### Calculated change in volume per atom and substitution energy of antimony-doped crystals

Here we compare 7 antimony-doped crystals. For each one the table gives the change in volume per atom and substitution energy. The values come from MACE-MPA-0 calculations in MACE.

```
crystal     crystal structure                                                               defect  change in volume (%)  substitution energy (eV)
Zn2CdHgS4                P3m1                                           Sb-doped, cell of 32 atoms                   2.9                     2.306
NaPN2                   I-42d                                           Sb-doped, cell of 32 atoms                   6.1                     3.923
Si2GeN4                    Pm                                           Sb-doped, cell of 28 atoms                   2.6                     3.212
Ga2TeSe2               I4_1md                                           Sb-doped, cell of 30 atoms                   2.0                     1.617
MnSe                     Immm  Sb-doped, +2% biaxial strain in the (11-20) plane, cell of 36 atoms                   0.2                     1.276
Zn4CdTe4Se               Imm2                                           Sb-doped, cell of 50 atoms                   0.9                     2.043
Si6SnC                    R3m                                           Sb-doped, cell of 32 atoms                   6.3                    −0.924
```

Sb-doped Si6SnC shows the lowest substitution energy, −0.924 eV. Sb-doped NaPN2 shows the highest, 3.923 eV. We find no clear link between the substitution energy and the change in volume per atom in these crystals.